Calculated density of states near the Fermi level and lattice parameter c for crystals of space group Pmmn that contain arsenic

Calculated density of states near the Fermi level and lattice parameter c for 6 crystals of space group Pmmn that contain arsenic. Method PBEsol, program VASP 6.6.1.

| crystal | DOS within 0.2 eV of the Fermi level (states/eV per atom) | c (Å) |
|---|---|---|
| MgScTaAs | 0.7 | 9.009 |
| ScTaCdAs | 0.6 | 8.639 |
| ScTaSnAs | 0.6 | 8.529 |
| ScTaZnAs | 0.4 | 7.773 |
| ScTaAlAs | 0.4 | 8.324 |
| LiCuAsCl | 0.2 | 8.038 |

Range of lattice parameter c: from 7.773 Å for ScTaZnAs to 9.009 Å for MgScTaAs. Crystals with a larger lattice parameter c mostly have a higher density of states near the Fermi level as well. Counterexample: lattice parameter c of LiCuAsCl is larger than that of ScTaZnAs (8.038 Å, 7.773 Å), yet the density of states near the Fermi level of LiCuAsCl is lower (0.2 states/eV per atom, 0.4 states/eV per atom).